# Point defects in crystals that contain magnesium: defect formation energy, maximum shift of a host atom and outward shift of the neighbours

This table records the defect formation energy, maximum shift of a host atom and outward shift of the neighbours calculated for 9 point defects in crystals that contain magnesium. MACE 0.3.16 was used with MACE-MPA-0 throughout.

| crystal | crystal structure | defect | defect formation energy (eV) | max. shift of a host atom (Å) | mean outward shift of neighbours (Å) |
|---|---|---|---|---|---|
| Mg4CdSe5 | R3m | Se vacancy (site 1 of 5), cell of 29 atoms | 3.6 | 1.09 | -0.378 |
| MgZnO2 | Pmn2_1 | Mg vacancy, cell of 31 atoms | 6.7 | 0.51 | 0.267 |
| MgZn2O3 | Cm | Mg vacancy (site 1 of 2), cell of 35 atoms | 6.6 | 0.34 | 0.219 |
| MgGa2GeN4 | I-4 | Ge vacancy, cell of 39 atoms | 8.4 | 0.21 | 0.204 |
| Mg6Te2SeS3 | Pmm2 | Mg vacancy (site 5 of 6), cell of 23 atoms | 4.5 | 0.20 | 0.196 |
| MgZn3Te4 | P-43m | Zn-on-Mg antisite, cell of 32 atoms | 0.7 | 0.10 | -0.103 |
| MgPd | CsCl type | Pd-on-Mg antisite, cell of 32 atoms | 2.3 | 0.07 | 0.039 |
| Mg3ZnO4 | P-6m2 | Zn-on-Mg antisite (site 1 of 2), cell of 32 atoms | 2.5 | 0.05 | 0.027 |
| MgZn5O6 | P3m1 | Mg-on-Zn antisite (site 1 of 5), cell of 36 atoms | -2.4 | 0.04 | -0.020 |

In most cases, a higher defect formation energy went with a larger outward shift of the neighbours. The tendency did not hold for the Se vacancy in Mg4CdSe5 and the Pd-on-Mg antisite in MgPd. The Se vacancy in Mg4CdSe5 had a defect formation energy of 3.6 eV and an outward shift of the neighbours of -0.378 Å, while the Pd-on-Mg antisite in MgPd had 2.3 eV and 0.039 Å, so the higher defect formation energy came with the smaller outward shift of the neighbours. The calculated defect formation energy was highest for the Ge vacancy in MgGa2GeN4 (8.4 eV) and lowest for the Mg-on-Zn antisite in MgZn5O6 (-2.4 eV). Energies of the defects, all neutral, were given for atoms exchanged with the pure elements.